## Calculated transverse speed of sound and Young's modulus of crystals of space group R-3m that contain sulfur

Listed below are 8 crystals of space group R-3m that contain sulfur together with their transverse speed of sound and Young's modulus, as calculated in UPET 0.3.1 at the PET-OMat-S level.

| crystal | transverse speed of sound (km/s) | Young's modulus (GPa) |
|---|---|---|
| Sc2SeS | 3.145 | 110.5 |
| Sn2SeS | 2.037 | 59.4 |
| Ge4SnSe3S2 | 2.428 | 77.6 |
| Pb2SeS | 1.783 | 62.4 |
| CuSbS2 | 1.268 | 25.3 |
| KAsS2 | 3.017 | 71.1 |
| Ge2SeS | 2.614 | 85.0 |
| K4SeS | 1.985 | 20.8 |

Of the crystals listed, Sc2SeS has the highest Young's modulus (110.5 GPa) and K4SeS the lowest (20.8 GPa). The transverse speed of sound and the Young's modulus tend to rise together: a higher transverse speed of sound mostly goes with a higher Young's modulus. The trend does not hold for Sn2SeS and Pb2SeS. Although the transverse speed of sound of Sn2SeS is higher (2.037 km/s against 1.783 km/s), its Young's modulus of 59.4 GPa is lower than the 62.4 GPa of Pb2SeS.